The table below collects the mean nearest-neighbour distance and density for 8 crystals that contain carbon, computed with PBE in VASP 6.6.1. The mean atomic mass column isn't a calculated result, since it simply follows from the formula.

| crystal | structure | mean atomic mass (u) | mean nearest-neighbour distance (Å) | density (g/cm³) |
|---|---|---|---|---|
| TiSi4C5 | Imm2 | 22.0 | 1.907 | 3.32 |
| Ge5C3 | P-43m | 49.9 | 2.104 | 5.60 |
| NbW2CN2 | Cm | 83.4 | 2.055 | 12.25 |
| RuW2MoC4 | Pmm2 | 76.6 | 2.182 | 12.31 |
| Nb5MoP3C3 | P3m1 | 57.5 | 2.305 | 7.08 |
| Si7C | P3m1 | 26.1 | 2.191 | 2.42 |
| NbSiC2 | Cm | 36.3 | 1.936 | 5.06 |
| Ti4B3C | Pm | 29.5 | 2.045 | 4.77 |

Nothing in the table has a density above that of RuW2MoC4, 12.31 g/cm³, or below that of Si7C, 2.42 g/cm³. As a rough rule in this table, a higher mean atomic mass goes along with a higher density, with some exceptions.

One exception is NbW2CN2 against RuW2MoC4: NbW2CN2 has the higher mean atomic mass (83.4 u against 76.6 u), yet its density is lower, 12.25 g/cm³ against 12.31 g/cm³. Averaging the density over the 3 crystals that contain silicon gives 3.60 g/cm³. Over the others it gives 8.40 g/cm³.

Because PBE usually gives volumes slightly larger than measured, the densities it gives are slightly too low.